For 15 crystals that contain arsenic, the table lists band gaps. These are calculated values, obtained with r2SCAN in VASP 6.6.1. Bear in mind that the structures were relaxed with a different method, PBEsol, before these runs. The mean atomic masses come straight from the chemical formulae rather than from the calculations.

```
crystal      structure  band gap (eV)  mean atomic mass (u)
NaAsF4          Pmn2_1          4.326                  29.0
B5Sb2AsN2           C2          1.165                  40.1
AlBAs2             R3m          0.705                  46.9
Al4BAs5           Imm2          1.137                  49.3
Al4Ga4SbAs7         Pm          0.804                  64.6
B3BiAs2           P3m1          0.373                  65.2
ScPb2AsS6        Fm-3m          0.000                  72.7
AlIn2As2P         Imm2          1.104                  72.9
Zr4As4C         I4/mmm          0.000                  75.2
Ga4InAs5           I-4          0.674                  76.8
AlGaIn2As4         R3m          0.362                  78.3
Ta2Nb2AsP3          Cm          0.000                  89.4
Ga2Rh5As          Pbam          0.000                  91.1
Sn4As3            R-3m          0.000                  99.9
Al2Ga2Bi3As       Fmm2          0.000                 111.9
```

In most cases a larger band gap goes with a lower mean atomic mass, although there are exceptions. There are exceptions, such as AlGaIn2As4 compared with ScPb2AsS6. The band gap is larger for AlGaIn2As4, at 0.362 eV rather than 0.000 eV, and yet the mean atomic mass is higher, at 78.3 u rather than 72.7 u.